**Elastic constant C44 and effective electron mass of crystals that contain selenium**

Unnamed-code calculations with r2SCAN supplied the elastic constant C44 and effective electron mass of the 14 crystals that contain selenium tabulated below.

| crystal | structure | C44 (GPa) | electron mass (mₑ) |
|---|---|---|---|
| MgCd5Se3S3 | P3m1 | 14 | 0.14 |
| Zn2SeO | P-4m2 | 39 | 0.13 |
| Mg2GaAgSe4 | I-42m | 25 | 0.17 |
| Mg6TeSe5 | P3m1 | 15 | 0.22 |
| BeSeO4 | I-4 | 33 | 0.73 |
| Mg2TeSe | R3m | 13 | 0.22 |
| ZnAg2SiSe4 | I-4 | 18 | 0.14 |
| MgZn2Se3 | P3m1 | 20 | 0.15 |
| ZnBe3Se4 | P-43m | 59 | 0.40 |
| MgCd2Se2S | I-4m2 | 24 | 0.17 |
| Ga4GeSb2Se | I-42m | 43 | 0.03 |
| MgGa2Se4 | I-4 | 32 | 0.21 |
| GaAg2BSe4 | I-4 | 10 | 0.13 |
| NaAsSe2 | R-3m | 27 | 0.17 |

Sorting the table by effective electron mass does not bring the elastic constants C44 into any clear order. Whether each of these crystals can actually be made is not shown by such calculations. Some of them exist only on paper.